The table below lists the band gap, volume per atom and density of 7 crystals with the cubic perovskite structure, which I calculated with rev-vdW-DF2 in VASP 6.6.1. I derived the mean atomic mass from the chemical formula, not from the calculations.

| crystal | band gap (eV) | mean atomic mass (u) | volume per atom (Å³) | density (g/cm³) |
|---|---|---|---|---|
| MoPbO3 | 0.000 | 70 | 12.82 | 9.100 |
| MnBiO3 | 0.000 | 62 | 11.63 | 8.910 |
| PbTiO3 | 1.626 | 61 | 12.28 | 8.194 |
| BaMoO3 | 0.000 | 56 | 13.27 | 7.040 |
| LaMnO3 | 0.000 | 48 | 11.55 | 6.951 |
| BaZrO3 | 3.160 | 55 | 14.96 | 6.139 |
| LaScO3 | 2.844 | 46 | 13.30 | 5.790 |

Crystals with a larger volume per atom tend to have a larger band gap as well, although the trend is not without exceptions. For BaMoO3 and PbTiO3, the trend is reversed: BaMoO3 has the larger volume per atom of the two (13.27 Å³ and 12.28 Å³), but the band gap of BaMoO3 (0.000 eV) is smaller than that of PbTiO3 (1.626 eV).